Films that contain zinc: calculated electron affinity and band gap

Listed below are 11 films that contain zinc together with their electron affinity and band gap. These values were obtained from calculations with HSE06@PBE performed in GPAW 26.7.0. Before these calculations, the structures were relaxed with PBEsol.

| crystal | crystal structure | film | electron affinity (eV) | band gap (eV) |
|---|---|---|---|---|
| ZnCdHgTe3(100) | Imm2 | 4.5 Å | 3.216 | 2.33 |
| Zn2SeS(010) | Cm | 9.7 Å | 3.372 | 3.19 |
| ZnO(001) | rock salt | 8.5 Å | 4.009 | 2.53 |
| Mg5ZnO6(100) | – | 13 Å, Mg at the surface | 1.556 | 4.92 |
| NaZnF3(001) | Pnma | 8.1 Å | 3.127 | 6.12 |
| ZnBeO2(110) | I-42d | 7.5 Å | 3.220 | 4.51 |
| MgZnO2(110) | P4/mmm | 10.6 Å | 2.859 | 3.01 |
| Zn2TeS(11-20) | P3m1 | 8.1 Å | 3.128 | 2.85 |
| ZnCd2SeS2(100) | I-4m2 | 6.1 Å | 3.751 | 2.46 |
| MgZnHF3(110) | Cmcm | 13.5 Å | 2.091 | 7.13 |
| ZnSnSbAs(110) | – | 9 Å, As at the surface | 4.263 | 0.72 |

The largest band gap in the table was found for MgZnHF3(110) (7.13 eV), the smallest for ZnSnSbAs(110) (0.72 eV). The band gap and the electron affinity tended to move in opposite directions: where the band gap was larger, the electron affinity was usually smaller. An exception to this tendency was Zn2SeS(010): its band gap was larger than that of ZnCdHgTe3(100) (3.19 eV against 2.33 eV), yet its electron affinity was larger (3.372 eV against 3.216 eV). For the rest of the table the mean band gap was 3.09 eV, whereas for the 3 crystals that contain magnesium it was 5.02 eV.